Here we compare 13 crystals of three elements. We calculate their volume per atom and formation energy with PET-OMat-S, using UPET 0.3.1.

| crystal | structure | volume per atom (Å³) | formation energy (eV/atom) |
|---|---|---|---|
| Cd4TeSe3 | Pm-3m | 25.09 | −0.407 |
| PdIrGe2 | P2_1/c | 16.25 | −0.402 |
| Sc3BN4 | P3m1 | 12.72 | −1.174 |
| Al3WN4 | P2/m | 9.21 | −0.707 |
| Al2Co5Cu3 | Pm | 11.81 | 0.048 |
| Al3GaAu2 | Pmmm | 19.43 | −0.117 |
| Cd2TeSe | P6_3mc | 33.06 | −0.527 |
| B3As2N | P3m1 | 11.40 | 0.171 |
| ZrSiC2 | R3m | 13.56 | 0.032 |
| EuAl2Ga2 | I4/mmm | 20.45 | −0.432 |
| Al5As3P2 | Cm | 22.42 | −0.535 |
| Si3Ge12Sn | Pm | 23.86 | 0.036 |
| ZnCN2 | R-3m | 11.03 | −0.082 |

We see no clear link between the volume per atom and the formation energy here. The volume per atom ranges from 9.21 Å³ for Al3WN4 to 33.06 Å³ for Cd2TeSe.